For 10 crystals that contain indium, the table reports the density, isotopically pure lattice thermal conductivity at 300 K and mean nearest-neighbour distance as calculated with PET-OMat-S in UPET 0.3.1. The formula of each crystal fixes its mean atomic mass, so this column is not a calculated result. Whether all of these crystals can be made does not follow from such calculations. Some exist only on paper.

| crystal | structure | density (g/cm³) | mean atomic mass (u) | lattice thermal conductivity at 300 K, single isotopes (W/(m K)) | mean nearest-neighbour distance (Å) |
|---|---|---|---|---|---|
| Al2In3Sb5 | I-4m2 | 4.9 | 100.7 | 8.65 | 2.79 |
| InAlSb2 | P-4m2 | 4.8 | 96.3 | 13.63 | 2.75 |
| AlGaInSb3 | P3m1 | 4.9 | 96.1 | 10.34 | 2.74 |
| GaIn2AsP2 | I-4m2 | 4.7 | 72.7 | 18.89 | 2.52 |
| Al2InAs3 | P3m1 | 4.3 | 65.6 | 19.58 | 2.51 |
| Ga2InAsP2 | P3m1 | 4.6 | 65.2 | 27.54 | 2.42 |
| Al5InP6 | P3m1 | 2.8 | 36.3 | 33.45 | 2.40 |
| YSc2In2N5 | C2/m | 6.2 | 47.8 | 6.30 | 2.29 |
| InAlN2 | R-3m | 6.6 | 42.5 | 8.68 | 2.16 |
| ZnAlInO4 | R3m | 5.5 | 38.7 | 17.23 | 1.97 |

As a rule, the isotopically pure lattice thermal conductivity at 300 K is lower where the density is higher, with some exceptions. ZnAlInO4 runs against this trend. Its density is higher than that of Al2In3Sb5 (5.5 g/cm³ against 4.9 g/cm³), yet its isotopically pure lattice thermal conductivity at 300 K is higher (17.23 W/(m K) against 8.65 W/(m K)). The mean isotopically pure lattice thermal conductivity at 300 K is 26.63 W/(m K) for the 3 crystals that contain phosphorus and 12.06 W/(m K) for all other entries.